Here we summarize PBEsol calculations in CP2K of the work function and density of states near the Fermi level for 9 films that contain silicon. The structures used here come from an earlier relaxation with r2SCAN.

```
crystal,crystal structure,film,work function (eV),DOS within 0.2 eV of the Fermi level (states/eV per atom)
VWSi2Ge2(110),P4/mmm,6.8 Å,4.4,0.9
NbSi2(0001),P6_222,8.8 Å,4.2,0.8
Hf2TaSi2(100),P4/mbm,10.2 Å,4.1,0.7
CoIrSiGe(001),P2_1,9.4 Å,4.9,0.7
CoPtSiGe(100),Pmn2_1,7.0 Å,4.8,0.7
TaWMoSi6(100),Fmm2,9.1 Å,4.5,0.6
PdPtSiGe(100),Pmn2_1,5.4 Å,4.6,0.5
Co2PdSi6(10-10),P-3m1,6.5 Å,5.0,0.5
Si3GeC2(100),I-4m2,4.9 Å,5.1,0.4
```

The density of states near the Fermi level is highest for VWSi2Ge2(110), with 0.9 states/eV per atom, and lowest for Si3GeC2(100), with 0.4 states/eV per atom. Crystals with a higher density of states near the Fermi level mostly have a smaller work function, though the trend is not strict. Compare VWSi2Ge2(110) and Hf2TaSi2(100). The density of states near the Fermi level is higher for VWSi2Ge2(110) (0.9 states/eV per atom against 0.7 states/eV per atom), but the work function of VWSi2Ge2(110) is larger (4.4 eV against 4.1 eV), contrary to the trend. A second exception is CoIrSiGe(001) against TaWMoSi6(100): CoIrSiGe(001) has the higher density of states near the Fermi level (0.7 states/eV per atom against 0.6 states/eV per atom), yet its work function of 4.9 eV is larger than the 4.5 eV of TaWMoSi6(100).